For 6 crystals that contain phosphorus, the net spin moment per atom and density were obtained from PBEsol calculations in VASP and are collected in the following table. The mean atomic mass is included for reference and is derived from the chemical formula rather than from the calculations.

```
crystal           net moment per atom (μB)  mean atomic mass (u)  density (g/cm³)
Gd2PSe (R-3m)                        0.000                 106.1             7.57
Co8As3P (Pm)                         0.103                  60.6             9.04
VPF (Cmmm)                           0.365                  33.6             3.94
MnP (NiAs type)                      0.558                  43.0             5.99
MgVPBr (Pmm2)                        0.748                  46.5             3.18
Mn3Ni3AsP2 (P-6)                     0.761                  53.1             7.73
```

- The lowest density is obtained for MgVPBr, with 3.18 g/cm³, and the highest for Co8As3P, with 9.04 g/cm³.
- On the whole, crystals with a higher mean atomic mass are found to have a higher density.
- This tendency does not hold for Gd2PSe and Co8As3P. Although Gd2PSe has the higher mean atomic mass of the two (106.1 u against 60.6 u), its density, 7.57 g/cm³, is lower than that of Co8As3P, 9.04 g/cm³.
- For Gd2PSe, a higher mean atomic mass is found than for Co8As3P, yet its density is lower. The reason is the volume per atom, which amounts to 23.27 Å³ for Gd2PSe and 11.13 Å³ for Co8As3P. Because the density is the ratio of mean atomic mass to volume per atom, the larger volume of Gd2PSe accounts for the difference.